This memo covers 8 crystals of space group Imm2 that contain arsenic. For each one the table gives Poisson's ratio, maximum zone-centre phonon frequency without LO shift and lattice parameter a, as calculated with MACE-MPA-0+D3(BJ) in MACE.

| crystal | Poisson's ratio | max. phonon at Γ, no LO shift (cm⁻¹) | a (Å) |
|---|---|---|---|
| In5Sb2As2P | 0.3393 | 314.96 | 4.421 |
| Al3As2P | 0.3220 | 406.09 | 3.945 |
| Al3In2As4P | 0.3283 | 400.57 | 4.085 |
| In5SbAs2P2 | 0.3383 | 315.42 | 4.314 |
| Al4GaAs5 | 0.3207 | 348.89 | 4.013 |
| Al3BiAs2 | 0.3319 | 344.87 | 4.079 |
| Al3SbAs2 | 0.3214 | 342.91 | 4.097 |
| Al2GaB2As5 | 0.3109 | 457.35 | 3.683 |

In most cases a higher Poisson's ratio goes along with a larger lattice parameter a. Al3BiAs2 goes against this: its Poisson's ratio is higher than that of Al3SbAs2 (0.3319 against 0.3214), yet its lattice parameter a is smaller (4.079 Å against 4.097 Å). For Poisson's ratio, the mean is 0.3353 across the 3 crystals that contain indium and 0.3214 across the others. In5Sb2As2P comes out on top for Poisson's ratio with 0.3393, while Al2GaB2As5 sits at the bottom with 0.3109.